Films with (110) faces: electron affinity, band gap and ionisation energy

For 7 films with (110) faces, the electron affinity, band gap and ionisation energy given here were calculated with PBE0, using the unnamed plane-wave code. All structures used here had first been relaxed with PBEsol.

```
crystal      crystal structure    film  electron affinity (eV)  band gap (eV)  ionisation energy (eV)
MgF2(110)               rutile  16.4 Å                    1.91            8.9                  10.851
Si2N2O(110)             Cmc2_1  18.8 Å                    2.02            6.0                   8.034
SiGeO4(110)             I4_1md   4.3 Å                    4.57            5.8                  10.341
ScAlN2(110)             P4/mmm  17.2 Å                    1.61            2.9                   4.503
InAs(110)          zinc blende  19.4 Å                    3.99            1.6                   5.540
ScInN2(110)             P4/mmm   4.5 Å                    3.00            1.4                   4.440
ScNiSb(110)       half-Heusler  19.2 Å                    3.24            1.0                   4.261
```

MgF2(110) shows the highest ionisation energy in the table (10.851 eV), while the lowest belongs to ScNiSb(110) (4.261 eV). Where the band gap is larger, the ionisation energy is mostly higher as well.

Not every pair follows the pattern. For Si2N2O(110) and SiGeO4(110), the band gaps are 6.0 eV and 5.8 eV, so Si2N2O(110) has the larger band gap, yet the ionisation energies are 8.034 eV and 10.341 eV, and the ionisation energy of Si2N2O(110) is the lower one. Among the 3 crystals that contain scandium, the ionisation energy averages 4.401 eV, while the others average 8.691 eV.